Here are 6 hafnium vacancies in crystals that contain nitrogen. We calculated their density of states near the Fermi level and defect formation energy with PBEsol, using VASP 6.6.1.

```
crystal,crystal structure,defect,DOS within 0.4 eV of the Fermi level (states/eV per atom),defect formation energy (eV)
ZrHf7C4N4,Fmm2,"Hf vacancy (site 4 of 5), cell of 31 atoms",0.163,5.420
Hf3CN2,C2/m,"Hf vacancy (site 1 of 4), cell of 23 atoms",0.181,4.562
Hf5CN4,Immm,"Hf vacancy (site 2 of 3), cell of 29 atoms",0.229,4.137
Zr3HfCN3,R3m,"Hf vacancy, cell of 31 atoms",0.234,3.579
ZrHf5N6,P2/m,"Hf vacancy (site 1 of 3), cell of 23 atoms",0.249,2.854
HfNb2CN2,P-3m1,"Hf vacancy, cell of 23 atoms",0.287,2.492
```

The defect formation energy runs from 2.492 eV for the Hf vacancy in HfNb2CN2 up to 5.420 eV for the Hf vacancy in ZrHf7C4N4. The ranking by the density of states near the Fermi level is the ranking by the defect formation energy turned upside down. No exceptions. A note on the defects. They are neutral. The energies refer to exchange of atoms with the pure elements.